The table lists the volume per atom, density and Fermi velocity of 8 crystals that contain silicon, calculated with MS2 in GPAW.

```json
[
  {"crystal": "Os3Si", "structure": "Fm-3m", "volume per atom (Å³)": 13.62, "density (g/cm³)": 18.247, "mean Fermi velocity (×10⁵ m/s)": 2.875},
  {"crystal": "TaPtSi", "structure": "half-Heusler", "volume per atom (Å³)": 17.52, "density (g/cm³)": 12.765, "mean Fermi velocity (×10⁵ m/s)": 2.805},
  {"crystal": "Ni3Si", "structure": "Cu3Au type", "volume per atom (Å³)": 10.35, "density (g/cm³)": 8.191, "mean Fermi velocity (×10⁵ m/s)": 1.798},
  {"crystal": "TiTaSi", "structure": "half-Heusler", "volume per atom (Å³)": 19.07, "density (g/cm³)": 7.455, "mean Fermi velocity (×10⁵ m/s)": 3.796},
  {"crystal": "RuSi2", "structure": "fluorite", "volume per atom (Å³)": 15.07, "density (g/cm³)": 5.774, "mean Fermi velocity (×10⁵ m/s)": 5.816},
  {"crystal": "NiSi2", "structure": "fluorite", "volume per atom (Å³)": 13.15, "density (g/cm³)": 4.834, "mean Fermi velocity (×10⁵ m/s)": 6.311},
  {"crystal": "SiGe", "structure": "NiAs type", "volume per atom (Å³)": 17.53, "density (g/cm³)": 4.770, "mean Fermi velocity (×10⁵ m/s)": 12.000},
  {"crystal": "TiVSi2", "structure": "Cmmm", "volume per atom (Å³)": 13.73, "density (g/cm³)": 4.687, "mean Fermi velocity (×10⁵ m/s)": 3.665}
]
```

The Fermi velocity ranges from 1.798 ×10⁵ m/s for Ni3Si to 12.000 ×10⁵ m/s for SiGe. Broadly, density and Fermi velocity run opposite, so a higher density usually means a lower Fermi velocity.

The trend fails for Os3Si against Ni3Si. With the higher density (18.247 g/cm³ against 8.191 g/cm³), Os3Si has the higher Fermi velocity (2.875 ×10⁵ m/s against 1.798 ×10⁵ m/s). RuSi2 and TiVSi2 form one more exception, as RuSi2 has the higher density of the two (5.774 g/cm³ and 4.687 g/cm³) but a higher Fermi velocity (5.816 ×10⁵ m/s and 3.665 ×10⁵ m/s). NiSi2 and SiGe have nearly the same density (4.834 g/cm³, 4.770 g/cm³) but clearly different Fermi velocities (6.311 ×10⁵ m/s, 12.000 ×10⁵ m/s).